Calculations with r2SCAN in GPAW gave the longitudinal speed of sound, Debye temperature and elastic constant C11 shown here for 15 crystals of space group Pm-3m.

```
crystal   longitudinal speed of sound (km/s)  elastic Debye temperature (K)  C11 (GPa)
Hf3TaC4                                  6.5                         573.60        572
CeB6                                     8.5                         789.89        504
YB6                                      9.0                         773.57        486
SrB6                                     9.5                         883.89        433
CdNi3C                                   5.7                         408.46        334
Sc3TlC                                   6.0                         468.90        231
Lu3TlC                                   4.2                         316.39        217
As                                       4.9                         337.93        193
Y3TlC                                    5.1                         369.00        186
Sn4Se3S                                  4.1                         257.53        139
Pb4Se3S                                  3.4                         208.66        128
Ca3AsCl3                                 5.5                         359.35         98
Ca3AsBr3                                 4.6                         289.03         90
Sr3AsBr3                                 3.9                         232.80         80
Ca3AsI3                                  3.9                         235.15         77
```

Where the longitudinal speed of sound is higher, the Debye temperature is mostly higher as well. The tendency does not hold in every case. Compare YB6 and CeB6: the former has the higher longitudinal speed of sound (9.0 km/s against 8.5 km/s), but its Debye temperature is lower (773.57 K against 789.89 K). Along the series Ca3AsCl3 5.5 km/s, Ca3AsBr3 4.6 km/s, Ca3AsI3 3.9 km/s, the longitudinal speed of sound decreases at each step down the group. For the 3 entries that contain boron, the mean longitudinal speed of sound is 9.0 km/s, compared with 4.8 km/s for all other entries.